Summary of mean nearest-neighbour distance and surface energy for films that contain hafnium

Calculated values of mean nearest-neighbour distance and surface energy are given below for 12 films that contain hafnium. All calculations used SevenNet-0 and were run in SevenNet.

| crystal | crystal structure | film | mean nearest-neighbour distance (Å) | surface energy (J/m²) |
|---|---|---|---|---|
| HfSiO4(110) | I4_1/amd | 4.7 Å | 1.733 | 1.219 |
| HfO2(010) | P2_1/c | 7.7 Å | 2.016 | 2.306 |
| HfSnO4(010) | Cmmm | 10.3 Å | 2.035 | 1.173 |
| Hf3SnO8(001) | Immm | 3.4 Å | 2.051 | 1.760 |
| Hf2TiCN2(11-20) | P3m1 | 9.5 Å | 2.118 | 2.452 |
| HfTiN(100) | Cmmm | 13.9 Å | 2.137 | 1.728 |
| ZrHfCN(11-20) | R3m | 6.5 Å | 2.145 | 2.520 |
| Zr2HfCN2(110) | I4mm | 9.2 Å | 2.223 | 1.223 |
| Hf3C2N(010) | Immm | 9.1 Å | 2.250 | 1.544 |
| HfC(001) | rock salt | 13.9 Å | 2.280 | 1.713 |
| HfCu2P2(0001) | P-3m1 | 6.1 Å | 2.312 | 0.568 |
| HfNi3(0001) | P6_3/mmc | 10.7 Å | 2.516 | 1.721 |

- For this set of crystals, knowing the surface energy gives little guide to the mean nearest-neighbour distance.
- For mean nearest-neighbour distance, the extremes are HfNi3(0001) at 2.516 Å and HfSiO4(110) at 1.733 Å, the former being the largest and the latter the smallest in the table.
- The surface energy hardly differs between HfSiO4(110) and Zr2HfCN2(110) (1.219 J/m², 1.223 J/m²), whereas the mean nearest-neighbour distance does (1.733 Å, 2.223 Å).